## Computed degree of spin polarisation near the Fermi level and lattice parameter a of crystals of space group P-4m2

We ran PBEsol calculations in GPAW 26.7.0 on 7 crystals of space group P-4m2, and the table shows the resulting degree of spin polarisation near the Fermi level and lattice parameter a.

| crystal | degree of spin polarisation (%) | a (Å) |
|---|---|---|
| CdCoO2 | 90.16 | 3.41 |
| HfVS4 | 87.25 | 4.21 |
| AlFeCo3Pd3 | 56.89 | 3.74 |
| Ti2MnAl2FePt2 | 54.47 | 4.24 |
| NbCo3Cu3Ru | 40.37 | 3.62 |
| FeCo3Cu3Mo | 30.07 | 3.55 |
| Ca2FeMoSi2 | 25.07 | 3.93 |

Knowing the degree of spin polarisation near the Fermi level of a crystal here does not tell you much about its lattice parameter a, since the two are not related in any obvious way. The degree of spin polarisation near the Fermi level ranges from 25.07 % for Ca2FeMoSi2 up to 90.16 % for CdCoO2.